Results for films with (001) faces: surface energy, density of states near the Fermi level and work function

The table gives surface energy, density of states near the Fermi level and work function of 14 films with (001) faces. These are calculated values, obtained with PBE in SIESTA.

```json
[
  {"crystal": "TaW2(001)", "crystal structure": "Fmmm", "film": "6.7 Å", "surface energy (J/m²)": 3.50, "DOS within 0.2 eV of the Fermi level (states/eV per atom)": 0.96, "work function (eV)": 4.506},
  {"crystal": "W2Mo(001)", "crystal structure": "Fmmm", "film": "13.5 Å", "surface energy (J/m²)": 3.33, "DOS within 0.2 eV of the Fermi level (states/eV per atom)": 0.66, "work function (eV)": 4.449},
  {"crystal": "TiB(001)", "crystal structure": "Pnma", "film": "4.5 Å", "surface energy (J/m²)": 3.18, "DOS within 0.2 eV of the Fermi level (states/eV per atom)": 1.02, "work function (eV)": 3.394},
  {"crystal": "Fe(001)", "crystal structure": "bcc", "film": "4.3 Å", "surface energy (J/m²)": 2.68, "DOS within 0.2 eV of the Fermi level (states/eV per atom)": 1.22, "work function (eV)": 3.351},
  {"crystal": "Pt2Ir(001)", "crystal structure": "Immm", "film": "16.7 Å", "surface energy (J/m²)": 2.21, "DOS within 0.2 eV of the Fermi level (states/eV per atom)": 1.79, "work function (eV)": 5.145},
  {"crystal": "NiPdSi2(001)", "crystal structure": "P2_1/m", "film": "5.9 Å", "surface energy (J/m²)": 1.77, "DOS within 0.2 eV of the Fermi level (states/eV per atom)": 0.55, "work function (eV)": 4.436},
  {"crystal": "VC(001)", "crystal structure": "rock salt", "film": "14.6 Å", "surface energy (J/m²)": 1.30, "DOS within 0.2 eV of the Fermi level (states/eV per atom)": 0.59, "work function (eV)": 4.183},
  {"crystal": "FeGe(001)", "crystal structure": "P2_13", "film": "7.0 Å", "surface energy (J/m²)": 1.24, "DOS within 0.2 eV of the Fermi level (states/eV per atom)": 0.79, "work function (eV)": 4.255},
  {"crystal": "Ti2Sb(001)", "crystal structure": "I4/mmm", "film": "22.2 Å", "surface energy (J/m²)": 0.97, "DOS within 0.2 eV of the Fermi level (states/eV per atom)": 0.92, "work function (eV)": 3.279},
  {"crystal": "In2Ni3Bi2(001)", "crystal structure": "C2/m", "film": "10.5 Å", "surface energy (J/m²)": 0.68, "DOS within 0.2 eV of the Fermi level (states/eV per atom)": 0.53, "work function (eV)": 3.706},
  {"crystal": "Ga(001)", "crystal structure": "Cmce", "film": "9.3 Å", "surface energy (J/m²)": 0.57, "DOS within 0.2 eV of the Fermi level (states/eV per atom)": 0.33, "work function (eV)": 3.953},
  {"crystal": "PdBi2(001)", "crystal structure": "C2/m", "film": "16.8 Å", "surface energy (J/m²)": 0.48, "DOS within 0.2 eV of the Fermi level (states/eV per atom)": 0.50, "work function (eV)": 3.981},
  {"crystal": "In(001)", "crystal structure": "fcc", "film": "7.2 Å", "surface energy (J/m²)": 0.37, "DOS within 0.2 eV of the Fermi level (states/eV per atom)": 0.55, "work function (eV)": 3.845},
  {"crystal": "Na(001)", "crystal structure": "Pm-3n", "film": "14.1 Å", "surface energy (J/m²)": 0.29, "DOS within 0.2 eV of the Fermi level (states/eV per atom)": 0.44, "work function (eV)": 1.833}
]
```

The density of states near the Fermi level ranges from 0.33 states/eV per atom for Ga(001) to 1.79 states/eV per atom for Pt2Ir(001). Sorting by density of states near the Fermi level roughly sorts by surface energy too. A higher density of states near the Fermi level mostly means a higher surface energy. Pt2Ir(001) and TaW2(001) go against this. Pt2Ir(001) has the higher density of states near the Fermi level (1.79 states/eV per atom against 0.96 states/eV per atom), yet its surface energy is lower: 2.21 J/m² against 3.50 J/m².